The table lists formation energy and effective electron mass for 15 crystals of space group C2, calculated with r2SCAN in the unnamed plane-wave code.

| crystal | formation energy (eV/atom) | electron mass (mₑ) |
|---|---|---|
| LuYSi2O7 | -3.502 | 0.52 |
| Lu4SO5 | -3.495 | 0.39 |
| TiSiO4 | -3.085 | 2.52 |
| Ti2SiGeO8 | -2.778 | 3.90 |
| Si4GeC3O16 | -2.040 | 0.69 |
| Li2Nb2N3F3 | -2.033 | 1.55 |
| Ga3As2PO12 | -1.871 | 0.49 |
| Li2Ga2Se3S | -1.095 | 0.30 |
| Al2Ag2Se3S | -0.787 | 0.18 |
| Mg2Cd2HgTe3Se2 | -0.764 | 0.14 |
| NaCuH2S2 | -0.442 | 0.63 |
| Ge3SnS8 | -0.425 | 0.52 |
| Ga3In2As5 | -0.422 | 0.03 |
| Ga3In2N5 | -0.393 | 0.10 |
| GaAg2BTe2Se2 | -0.205 | 0.12 |

GaAg2BTe2Se2 has the highest formation energy in the table, -0.205 eV/atom, and LuYSi2O7 the lowest, -3.502 eV/atom. The effective electron mass and the formation energy tend to move in opposite directions across the table. The trend breaks for Li2Nb2N3F3 and Lu4SO5. Although the effective electron mass of Li2Nb2N3F3 is larger, at 1.55 mₑ against 0.39 mₑ, its formation energy of -2.033 eV/atom is higher than the -3.495 eV/atom of Lu4SO5. Another case is Ge3SnS8 against Li2Ga2Se3S. The effective electron mass is 0.52 mₑ for Ge3SnS8 and 0.30 mₑ for Li2Ga2Se3S, so Ge3SnS8 has the larger effective electron mass. Its formation energy, however, is higher, at -0.425 eV/atom compared with -1.095 eV/atom for Li2Ga2Se3S. For the remaining entries the mean formation energy is -0.730 eV/atom, against -2.795 eV/atom for the 6 that contain oxygen.

The calculations leave open whether all of these crystals can be made. A few exist only on paper.